Below are 11 crystals of space group P4mm. Their elastic constant C13 and band gap come from PBE calculations carried out in GPAW.

```
crystal     C13 (GPa)  band gap (eV)
W2Si3Ge         93.38           0.00
LiZnFe2As2      57.88           0.00
WMoSi2Ge2       89.07           0.00
Rb2Na2PBr       10.40           0.23
BaCd2AsP        24.81           0.34
K2Ca2AsP        16.95           1.49
BaCa2AsP        21.09           1.65
CsTlICl          3.85           2.72
CsNaHI           3.66           3.07
RbNaHI           4.34           3.30
KNaHI            5.36           3.51
```

- Comparing any two crystals, the one with the larger band gap usually has the lower elastic constant C13.
- For BaCa2AsP and Rb2Na2PBr, the band gap is 1.65 eV and 0.23 eV, and the elastic constant C13 is 21.09 GPa and 10.40 GPa. Here the crystal with the larger band gap has the higher elastic constant C13, against the tendency.
- Of the crystals listed, 4 contain iodine. Their mean elastic constant C13 is 4.30 GPa, compared with 44.80 GPa for the others.

A band gap from PBE is typically smaller than the measured one.